We report the density of states near the Fermi level and work function of 8 films that contain calcium. The values were obtained from PBE calculations in VASP.

| crystal | crystal structure | film | DOS within 0.2 eV of the Fermi level (states/eV per atom) | work function (eV) |
|---|---|---|---|---|
| CaMgSb4(010) | – | 9 Å, Mg at the surface | 0.422 | 4.19 |
| CaAlSi(11-20) | P-6m2 | 16.8 Å | 0.384 | 4.12 |
| CaAl2GaAs(11-20) | P3m1 | 6.3 Å | 0.413 | 3.96 |
| CaMn2Pb2(100) | I4/mmm | 4.5 Å | 0.762 | 3.89 |
| SrCaSi4(11-20) | – | 8 Å, Sr at the surface | 0.369 | 3.33 |
| Ca2AgSi(010) | – | 8 Å, Ag at the surface | 0.594 | 2.96 |
| BaSr2CaMg4(010) | – | 8 Å, Ca at the surface | 0.892 | 2.59 |
| Sr4Ca6N5(11-20) | – | 9 Å, Sr at the surface | 0.387 | 2.25 |

BaSr2CaMg4(010) shows the highest density of states near the Fermi level, 0.892 states/eV per atom. At the other end, SrCaSi4(11-20) has the lowest density of states near the Fermi level, 0.369 states/eV per atom. In this table, the density of states near the Fermi level and the work function show no clear relation. CaAlSi(11-20) and Sr4Ca6N5(11-20) have nearly the same density of states near the Fermi level, 0.384 states/eV per atom and 0.387 states/eV per atom, but their work function differs clearly, 4.12 eV against 2.25 eV.